**The densities of states near the Fermi level of crystals of three elements**

The densities of states near the Fermi level of 11 crystals of three elements are shown below. They were computed with VASP 6.6.1 at the rVV10 level. The crystal structures had been relaxed with PBEsol before these calculations. The mean atomic mass was not computed in the calculations. It is derived from the formula.

```
crystal   structure  mean atomic mass (u)  DOS within 0.2 eV of the Fermi level (states/eV per atom)
PdPt5Ge3       Amm2                   144                                                       0.21
Al6NiCu2      P-3m1                    39                                                       0.33
Cu3PtSn4       P2/m                   108                                                       0.34
Ag3PtSn4       P2/m                   124                                                       0.37
FeNiB2       P2_1/m                    34                                                       0.39
TaSi2C3        P3m1                    46                                                       0.39
Ta2VC3         Immm                    75                                                       0.43
Pt4SiGe       P-6m2                   147                                                       0.45
AlCo2Cu2       Imm2                    54                                                       0.66
AlAuPd6      P4/mmm                   108                                                       0.91
LaRu3Si2     P6/mmm                    83                                                       0.93
```

The density of states near the Fermi level ranges from 0.21 states/eV per atom for PdPt5Ge3 to 0.93 states/eV per atom for LaRu3Si2. These crystals show no clear trend in the density of states near the Fermi level with the mean atomic mass.